The band gaps of crystals that contain bismuth

For 16 crystals that contain bismuth, the band gaps given below were calculated with LDA using Quantum ESPRESSO. Before these calculations, the structures had been relaxed using PBEsol. Mean atomic masses in the table follow from the formulas and are not outputs of the calculations.

| crystal | band gap (eV) | mean atomic mass (u) |
|---|---|---|
| CsBi2 (cubic Laves) | 0.00 | 183.6 |
| RbBi2 (cubic Laves) | 0.00 | 167.8 |
| BiTeSe (C2/m) | 0.00 | 138.5 |
| BiSbTe2Se2 (Cm) | 0.26 | 124.0 |
| Ba6AgBiN2 (P-6m2) | 0.00 | 116.9 |
| SiBi12O20 (I23) | 2.30 | 86.5 |
| RuBiO3 (R3c) | 0.00 | 71.6 |
| KHf2BiO6 (P4/mmm) | 2.09 | 70.1 |
| BiFeO3 (R3c) | 0.77 | 62.6 |
| KSrHfBiO6 (F-43m) | 1.53 | 61.0 |
| ScBiO3 (R3c) | 3.07 | 60.4 |
| KSn2BiO6 (P4/mmm) | 1.56 | 58.1 |
| AlBiO3 (R3c) | 2.79 | 56.8 |
| Y2ScBiO6 (R3) | 3.20 | 52.8 |
| Li3BiS3 (R3c) | 2.43 | 46.6 |
| ScAl2BiO6 (R3) | 2.89 | 40.4 |

Averaged over the 3 crystals that contain scandium, the band gap is 3.05 eV, compared with 1.06 eV for the remaining entries. A larger band gap tends to go with a lower mean atomic mass, although not in every case. BiSbTe2Se2 has a larger band gap than RuBiO3 (0.26 eV against 0.00 eV), yet its mean atomic mass is higher, at 124.0 u against 71.6 u. Likewise, SiBi12O20 and BiFeO3 do not follow the pattern. With 2.30 eV, SiBi12O20 has the larger band gap of the two, compared with 0.77 eV for BiFeO3, yet the mean atomic mass of SiBi12O20 (86.5 u) is higher than that of BiFeO3 (62.6 u).